# The band gap and mean nearest-neighbour distance of films that contain oxygen

We calculated the band gap and mean nearest-neighbour distance of 8 films that contain oxygen with PBEsol, using VASP, and collect the results here.

```
crystal         crystal structure                    film  band gap (eV)  mean nearest-neighbour distance (Å)
LiGaO2(11-20)                R-3m                   4.4 Å          2.016                               1.8960
MgZn2O3(110)                    –  9 Å, Mg at the surface          0.805                               2.0312
La2BiO2(101)               I4/mmm                  11.6 Å          0.000                               2.4989
CeRuPO(100)                P4/nmm                   4.0 Å          0.000                               2.2159
CaMoO4(001)                I4_1/a                   8.5 Å          3.338                               1.8736
AlInSi2O7(001)                  –  9 Å, In at the surface          2.091                               1.6701
MnO(001)                rock salt                  10.8 Å          0.000                               2.1698
WMoO4(010)                   Cmmm                   3.5 Å          0.000                               1.9543
```

As a rule, the mean nearest-neighbour distance is smaller where the band gap is larger, with some exceptions. Compare MgZn2O3(110) and WMoO4(010). The band gap is larger for MgZn2O3(110) (0.805 eV against 0.000 eV), but the mean nearest-neighbour distance of MgZn2O3(110) is larger (2.0312 Å against 1.9543 Å), contrary to the trend.